### Electron affinity, minimum direct gap and ionisation energy, films that contain zinc

This table gives 9 films that contain zinc with their electron affinity, minimum direct gap and ionisation energy, calculated in SIESTA with RPBE. All structures had been relaxed with PBEsol before these calculations.

```
crystal,crystal structure,film,electron affinity (eV),minimum direct gap (eV),ionisation energy (eV)
ZnHg4Se5(11-20),R3m,8.5 Å,4.049,1.1,5.2
ZnGeN2(010),P2_1/c,6.4 Å,3.924,1.7,5.6
ZnHgSeS(11-20),P3m1,6.1 Å,3.794,2.0,5.8
Ti3Zn2O8(0001),R-3m,4.7 Å,3.555,2.7,6.2
MgZn3O4(010),Cm,6.5 Å,3.331,2.1,5.5
ZnSiN2(11-20),R-3m,8.5 Å,3.255,1.6,4.9
ZnCdHgTe3(100),Imm2,4.5 Å,2.987,2.1,5.1
MgZn3S4(11-20),P3m1,7.7 Å,2.857,3.4,6.2
NaZnSb(100),P4/nmm,8.8 Å,2.651,0.5,3.1
```

Minimum direct gap tends to be larger where ionisation energy is higher. Compare ZnGeN2(010) and ZnCdHgTe3(100). ZnGeN2(010) has a higher ionisation energy (5.6 eV vs 5.1 eV), but its minimum direct gap is smaller: 1.7 eV vs 2.1 eV.